## Table of maximum atomic spin moment, formation energy and volume per atom for crystals of space group Fmmm

We calculated the maximum atomic spin moment, formation energy and volume per atom of 9 crystals of space group Fmmm with PBE+U in VASP. The table reports the results. The mean atomic mass in the table comes from the chemical formula, not from the calculations.

```
crystal       max. spin moment of an atom (μB)  formation energy (eV/atom)  mean atomic mass (u)  volume per atom (Å³)
KLiMn3O7                                  3.18                      −1.963                    27                 10.93
KNa2Co2F7                                 2.76                      −2.672                    28                 13.86
RbNa2Co2F7                                2.76                      −2.661                    32                 14.15
CsNa2Co2F7                                2.76                      −2.635                    36                 14.66
Sr2GaFeO5                                 4.21                      −2.564                    42                 14.09
Sr2CrWO6                                  2.83                      −2.756                    51                 12.80
Ba2MnFeO5                                 4.12                      −2.403                    52                 15.67
Ba4La2Fe6O13                              3.65                      −2.442                    55                 15.89
Eu2Mn5B4                                  6.67                      −0.095                    57                 13.25
```

The maximum atomic spin moment broadly follows the formation energy. KLiMn3O7 and Sr2GaFeO5 form an exception. The formation energy of KLiMn3O7 (−1.963 eV/atom) is higher than that of Sr2GaFeO5 (−2.564 eV/atom). Even so, the maximum atomic spin moment of KLiMn3O7 (3.18 μB) is smaller than that of Sr2GaFeO5 (4.21 μB).